Using GPAW 26.7.0 with LDA, band gaps were computed for 8 crystals of four elements, and these values make up the table below. All geometries come from an earlier relaxation with PBE. The mean atomic mass is not a calculated result: it follows directly from the formula.

| crystal | structure | mean atomic mass (u) | band gap (eV) |
|---|---|---|---|
| SrHfRu2Si2 | P4mm | 87.40 | 0.00 |
| Sc2In3BN6 | Cm | 44.10 | 0.85 |
| TiNiPt2Si4 | Pm | 76.13 | 0.00 |
| Cs4BiSbCl12 | P-3m1 | 71.54 | 0.19 |
| TaMoCN | Pmm2 | 75.73 | 0.00 |
| YAl2GaO6 | R3 | 30.86 | 3.90 |
| Sb2AsPO8 | C2 | 39.78 | 3.25 |
| Ga2InBN4 | P3m1 | 40.14 | 0.86 |

If the rows are compared pairwise, the one with the higher mean atomic mass usually has the smaller band gap. For Sb2AsPO8 the mean atomic mass is 39.78 u, for Ga2InBN4 it is 40.14 u, nearly equal. Their band gap, however, is 3.25 eV and 0.86 eV respectively.